Let's look at 15 lead-doped crystals. We use VASP with r2SCAN to calculate their gap between filled and empty levels and maximum atomic spin moment, and the table sums them up. The geometry comes from another method: we relax each crystal structure with PBE before computing anything else.

<table>
<tr><th>crystal</th><th>crystal structure</th><th>defect</th><th>gap between filled and empty levels (eV)</th><th>max. spin moment of an atom (μB)</th></tr>
<tr><td>ScAl3N4</td><td>Pmm2</td><td>Pb-doped, cell of 32 atoms</td><td>0.3</td><td>0.2</td></tr>
<tr><td>AlBN2</td><td>P3m1</td><td>Pb-doped, cell of 36 atoms</td><td>0.6</td><td>0.3</td></tr>
<tr><td>Al2GaInO6</td><td>R3</td><td>Pb-doped, cell of 40 atoms</td><td>0.2</td><td>0.2</td></tr>
<tr><td>Al5GaN6</td><td>P31m</td><td>Pb-doped, cell of 36 atoms</td><td>0.2</td><td>0.2</td></tr>
<tr><td>AlGaB4N6</td><td>P3m1</td><td>Pb-doped, cell of 48 atoms</td><td>0.8</td><td>0.3</td></tr>
<tr><td>GaAlN2</td><td>C222</td><td>Pb-doped, −0.5% biaxial strain in the (110) plane, cell of 32 atoms</td><td>0.0</td><td>0.1</td></tr>
<tr><td>Al3GaO6</td><td>R3</td><td>Pb-doped, cell of 40 atoms</td><td>0.4</td><td>0.2</td></tr>
<tr><td>YSc4N5</td><td>Immm</td><td>Pb-doped, cell of 30 atoms</td><td>0.2</td><td>0.2</td></tr>
<tr><td>KAlTeSe</td><td>Fmmm</td><td>Pb-doped, cell of 32 atoms</td><td>0.1</td><td>0.1</td></tr>
<tr><td>AlInP2</td><td>R3m</td><td>Pb-doped, cell of 28 atoms</td><td>0.2</td><td>0.1</td></tr>
<tr><td>GaInS3</td><td>Cm</td><td>Pb-doped, cell of 30 atoms</td><td>0.1</td><td>0.2</td></tr>
<tr><td>AlBO3</td><td>R-3c</td><td>Pb-doped, cell of 40 atoms</td><td>0.5</td><td>0.3</td></tr>
<tr><td>Sc2CdS4</td><td>I-4</td><td>Pb-doped, cell of 35 atoms</td><td>0.3</td><td>0.1</td></tr>
<tr><td>Na6BrCl5</td><td>Cmmm</td><td>Pb-doped, cell of 24 atoms</td><td>1.1</td><td>0.5</td></tr>
<tr><td>BiSbTe2Se</td><td>–</td><td>Pb-doped, sheet, cell of 20 atoms</td><td>0.0</td><td>0.1</td></tr>
</table>

Among these crystals, 3 contain boron. Their gap between filled and empty levels averages 0.6 eV, compared with 0.3 eV for the others. The table shows a clear tendency. Crystals whose maximum atomic spin moment is larger mostly have a gap between filled and empty levels that is larger too. Take Pb-doped GaInS3 and Pb-doped Sc2CdS4. The maximum atomic spin moment of Pb-doped GaInS3 is larger, 0.2 μB against 0.1 μB, but its gap between filled and empty levels, 0.1 eV, is smaller than that of Pb-doped Sc2CdS4, 0.3 eV.